The ionisation energy, electron affinity and band gap of 12 films with (100) faces are shown below. They were computed with GPAW at the r2SCAN level. The geometries come from an earlier relaxation with PBEsol.

| crystal | crystal structure | film | ionisation energy (eV) | electron affinity (eV) | band gap (eV) |
|---|---|---|---|---|---|
| Cd2Pb3Te5(100) | C2/m | 6.4 Å | 4.801 | 4.5 | 0.27 |
| Al2GaP3(100) | I-4m2 | 5.8 Å | 5.796 | 5.1 | 0.67 |
| NbCrO4(100) | I-4m2 | 7.7 Å | 5.456 | 4.3 | 1.12 |
| GaIn2P3(100) | I-4m2 | 8.1 Å | 5.425 | 4.0 | 1.43 |
| Al5As4P(100) | Imm2 | 8.0 Å | 5.743 | 4.2 | 1.53 |
| NaLiGa2Te4(100) | I-4 | 10.1 Å | 5.455 | 3.6 | 1.81 |
| AlGa2AsP2(100) | I-4m2 | 3.9 Å | 5.712 | 3.6 | 2.10 |
| Cd4HgTe5(100) | Imm2 | 4.6 Å | 5.488 | 3.3 | 2.18 |
| AlGa2P3(100) | I-4m2 | 3.9 Å | 6.000 | 3.7 | 2.34 |
| MgAs2O6(100) | P4_2/mnm | 6.7 Å | 8.806 | 6.1 | 2.71 |
| LiGaS2(100) | Pna2_1 | 16.4 Å | 6.309 | 3.4 | 2.93 |
| ZnCdF4(100) | Cmmm | 13.9 Å | 8.708 | 5.6 | 3.14 |

The band gap ranges from 0.27 eV for Cd2Pb3Te5(100) to 3.14 eV for ZnCdF4(100). The ionisation energy and the band gap tend to rise together. A higher ionisation energy usually goes with a larger band gap. The tendency does not hold for Al2GaP3(100) and NaLiGa2Te4(100). The ionisation energy of Al2GaP3(100) is higher: 5.796 eV against 5.455 eV. But its band gap is smaller: 0.67 eV against 1.81 eV. The ionisation energy of Al2GaP3(100) and AlGa2AsP2(100) is nearly the same (5.796 eV and 5.712 eV). Their band gap values, 0.67 eV and 2.10 eV, are clearly apart.